Crystals that contain strontium: band gaps

The following table covers 6 crystals that contain strontium and gives their band gaps as calculated with PBE in Quantum ESPRESSO 7.5. We relax all structures with PBEsol before these calculations. The calculations do not produce the mean atomic mass. The formula determines it.

\begin{tabular}{lrrr}
\hline
crystal & structure & mean atomic mass (u) & band gap (eV) \\
\hline
BaSrI2F2 & R-3m & 86.12 & 2.27 \\
BaSrZrHfO6 & R-3m & 59.07 & 3.52 \\
Sr3FeN3 & P6\_3/m & 51.53 & 0.00 \\
Sr2RuSnO6 & I4/m & 49.10 & 0.00 \\
BaSrZrHfO6 & F-43m & 59.07 & 3.54 \\
BaSrRu2O6 & Imm2 & 52.31 & 0.00 \\
\hline
\end{tabular}

Crystals with a larger band gap mostly have a higher mean atomic mass as well. BaSrZrHfO6 (F-43m) and BaSrI2F2 go the other way. BaSrZrHfO6 (F-43m) has the larger band gap, 3.54 eV against 2.27 eV, and still its mean atomic mass is lower, 59.07 u against 86.12 u.